The table lists the density of states at the Fermi level, lattice parameter a, Poisson's ratio and density of 6 crystals with the fcc structure, calculated with r2SCAN in the unnamed code.

| crystal | DOS at the Fermi level (states/eV per atom) | a (Å) | Poisson's ratio | density (g/cm³) |
|---|---|---|---|---|
| Pd | 2.32 | 3.91 | 0.3925 | 11.850 |
| Pt | 1.94 | 3.94 | 0.4049 | 21.183 |
| Ru | 1.04 | 3.78 | 0.2470 | 12.385 |
| Ir | 0.90 | 3.85 | 0.2388 | 22.454 |
| Co | 0.62 | 3.52 | 0.2804 | 9.010 |
| Cu | 0.29 | 3.58 | 0.3418 | 9.233 |

Of the crystals in the table, Pd has the highest density of states at the Fermi level at 2.32 states/eV per atom, and Cu has the lowest, at 0.29 states/eV per atom. As a rule, the crystals with the larger lattice parameter a are also those whose density of states at the Fermi level is higher. One counterexample is Pt, whose lattice parameter a of 3.94 Å is larger than that of Pd (3.91 Å), although its density of states at the Fermi level, 1.94 states/eV per atom, is lower than the 2.32 states/eV per atom of Pd.